**Table of shear modulus, elastic constant C12 and lattice parameter a for crystals of the Cu3Au type**

For 13 crystals of the Cu3Au type, the table gives the shear modulus, elastic constant C12 and lattice parameter a as calculated with MACE-MPA-0. The calculations were run in MACE.

```
crystal  shear modulus (GPa)  C12 (GPa)  a (Å)
Fe3Si                   58.0      164.1   3.56
AlNi3                   75.2      136.8   3.56
Ni3Ge                   84.0      149.2   3.58
Co3Mo                  122.6      149.2   3.59
Co3Pt                  115.5      161.0   3.66
Cu3Pt                   57.4      134.2   3.73
TaCu3                   23.5      124.1   3.82
PtRu3                  188.6      232.7   3.85
TiRh3                  113.2      169.7   3.86
GaIr3                  108.1      246.7   3.88
FePd3                   80.3      138.3   3.90
NbRu3                   98.3      200.2   3.92
SrCa3                    6.8       14.5   5.66
```

For TaCu3 the lattice parameter a is 3.82 Å, and for GaIr3 it is 3.88 Å, which is almost the same. The elastic constant C12, on the other hand, is 124.1 GPa for TaCu3 and 246.7 GPa for GaIr3. Knowing the lattice parameter a of a crystal in this set says little about its elastic constant C12.